We calculated the shortest interatomic distance, density, volume per atom and band gap of 6 crystals that contain scandium with r2SCAN, using the unnamed code, and list them in the following table.

| crystal | structure | shortest distance (Å) | density (g/cm³) | volume per atom (Å³) | band gap (eV) |
|---|---|---|---|---|---|
| ScAgSe2 | P-3m1 | 2.724 | 5.92 | 21.8 | 0.98 |
| ScCl3 | ReO3 type | 2.482 | 2.06 | 30.6 | 3.05 |
| RbScS2O8 | P-3m1 | 1.446 | 2.80 | 15.9 | 4.75 |
| ScAl2 | cubic Laves | 2.672 | 3.04 | 18.0 | 0.00 |
| ScAl3 | Cu3Au type | 2.889 | 3.07 | 17.1 | 0.00 |
| Cs2NaScCl6 | Fm-3m | 2.494 | 3.12 | 29.1 | 4.39 |

Crystals with a larger band gap tend to have a smaller shortest interatomic distance. Exceptions exist. One is ScAgSe2, whose band gap of 0.98 eV is larger than the 0.00 eV of ScAl2, while its shortest interatomic distance of 2.724 Å is larger than the 2.672 Å of ScAl2. Of all entries, ScAl3 has the largest shortest interatomic distance, at 2.889 Å, and RbScS2O8 the smallest shortest interatomic distance, at 1.446 Å.